**Table of ionisation energy and effective electron mass for sheets that contain germanium**

rev-vdW-DF2 calculations in VASP gave the ionisation energy and effective electron mass listed here for 16 sheets that contain germanium.

```
crystal,form,ionisation energy (eV),electron mass (mₑ)
Ge4Te2SeS,2 layers,4.60,0.14
Ge4TeSeS2,single layer,4.65,0.21
GeSe,single layer,4.67,0.32
Ge2SeS,3 layers,4.88,1.74
GeSnSeS,single layer,4.96,0.54
GeH,single layer,5.06,0.05
GeS,4 layers,5.07,1.67
GeSb2Te4,single layer,5.09,0.10
GeSnBi4Te8,2 layers,5.09,0.10
GeSb2Te3Se,single layer,5.25,0.10
GeBiSbTe4,single layer,5.26,0.09
Ge2BrN,single layer,5.55,0.28
TiGeO3,2 layers,5.55,2.35
GeI2,single layer,6.04,0.23
GeSiO3,single layer,6.08,1.25
TlGeF3,single layer,6.44,0.92
```

Of the crystals listed, TlGeF3 had the highest ionisation energy, 6.44 eV, and Ge4Te2SeS the lowest ionisation energy, 4.60 eV. Sorting by ionisation energy gave no clear order in effective electron mass.